# Minimum direct gap, electron affinity and ionisation energy of films that contain germanium

For 15 films that contain germanium, the minimum direct gap, electron affinity and ionisation energy given here were calculated with PBE0@PBE, using GPAW. Structural relaxation had been done earlier, with PBEsol.

```
crystal          crystal structure                    film  minimum direct gap (eV)  electron affinity (eV)  ionisation energy (eV)
ZrGeO4(001)                      –  10 Å, O at the surface                     6.71                   2.568                     9.2
SiGeO4(110)                 C222_1                  10.0 Å                     6.54                   3.342                     9.8
Al2Ge2O7(001)                 C2/c                   4.6 Å                     5.88                   2.514                     8.4
GeO2(0001)                  P3_121                   7.6 Å                     5.39                   4.675                    10.0
MgGeO3(001)                   C2/c                  10.2 Å                     5.24                   2.918                     8.1
In2Ge2O7(110)                 C2/m                  10.5 Å                     4.33                   5.074                     9.2
GeSnO4(100)                P-42_1m                   9.2 Å                     4.05                   5.721                     9.8
SiGe(100)                    I-4m2         3.9 Å, H-capped                     3.46                   2.268                     5.7
MgGeSe3(11-20)                 R3c                   6.6 Å                     2.89                   3.980                     6.9
Si3Ge2(001)                   C2/m        16.0 Å, H-capped                     2.29                   3.182                     5.3
Si2Ge(100)                    C2/m        11.7 Å, H-capped                     2.28                   3.024                     5.3
Si3Ge(001)                    P2/m        13.4 Å, H-capped                     1.97                   3.138                     5.1
Ca4SiGe(101)                P4/mmm                  12.3 Å                     1.92                   1.590                     3.4
Ge3TeSeS(11-20)               P3m1                   5.9 Å                     1.85                   3.719                     5.3
GeTe(11-20)                    R3m                   6.2 Å                     1.56                   3.925                     5.3
```

Of all entries, GeTe(11-20) has the smallest minimum direct gap at 1.56 eV, and ZrGeO4(001) the largest at 6.71 eV. Crystals with a larger minimum direct gap mostly also have a higher ionisation energy.

For Al2Ge2O7(001) (minimum direct gap 5.88 eV, ionisation energy 8.4 eV) and GeSnO4(100) (minimum direct gap 4.05 eV, ionisation energy 9.8 eV), the tendency fails: the larger minimum direct gap belongs to Al2Ge2O7(001), yet its ionisation energy is lower. For the 7 crystals in the table that contain oxygen, the mean minimum direct gap comes to 5.45 eV. The remaining crystals have a mean of 2.28 eV.